We calculated the volume per atom, density of states near the Fermi level and density of 11 crystals of space group R-3m using LDA as implemented in GPAW 26.7.0, and the results are collected in the following table.

| crystal | volume per atom (Å³) | DOS within 0.2 eV of the Fermi level (states/eV per atom) | density (g/cm³) |
|---|---|---|---|
| RhPb | 18.7 | 0.507 | 13.784 |
| Hf2Si | 19.8 | 0.369 | 10.757 |
| PdPt | 14.4 | 1.784 | 17.405 |
| La2ZnAg4Pb | 21.5 | 0.412 | 9.491 |
| TaC | 13.0 | 0.374 | 12.289 |
| TaAl | 16.5 | 0.617 | 10.471 |
| GePb | 26.0 | 0.466 | 8.941 |
| ZnAg | 14.7 | 0.275 | 9.779 |
| MoB3 | 8.8 | 0.112 | 6.027 |
| AlIr | 13.7 | 0.518 | 13.308 |
| Cd2TeSe | 23.6 | 0.325 | 7.575 |

Of all entries, PdPt shows the highest density of states near the Fermi level, 1.784 states/eV per atom, and MoB3 the lowest, 0.112 states/eV per atom. In general, a higher density goes along with a higher density of states near the Fermi level in this set. Not all pairs follow the trend. For Hf2Si, the density is higher than for GePb (10.757 g/cm³ against 8.941 g/cm³), while the density of states near the Fermi level of Hf2Si (0.369 states/eV per atom) is lower than that of GePb (0.466 states/eV per atom).